For 8 crystals of two elements, we calculated volume per atom and refractive index with PBEsol as implemented in Quantum ESPRESSO 7.5, and the results are collected below.

```
crystal           volume per atom (Å³)  long-wavelength refractive index
SrCl2 (I4_1/amd)                36.368                              1.56
SrS (rock salt)                 26.574                              2.20
MgF2 (P3_121)                   21.851                              1.23
CaC2 (I4/mmm)                   15.397                              2.05
SiO2 (Pna2_1)                   15.039                              1.50
Ta2O5 (Cmmm)                    13.801                              2.33
CO2 (P6_222)                     8.095                              1.82
BeO (P4_2/mnm)                   7.149                              1.74
```

At one end of the volume per atom range we find SrCl2 with 36.368 Å³, and at the other end BeO with 7.149 Å³. In this table, the refractive index and the volume per atom show no clear relation to each other.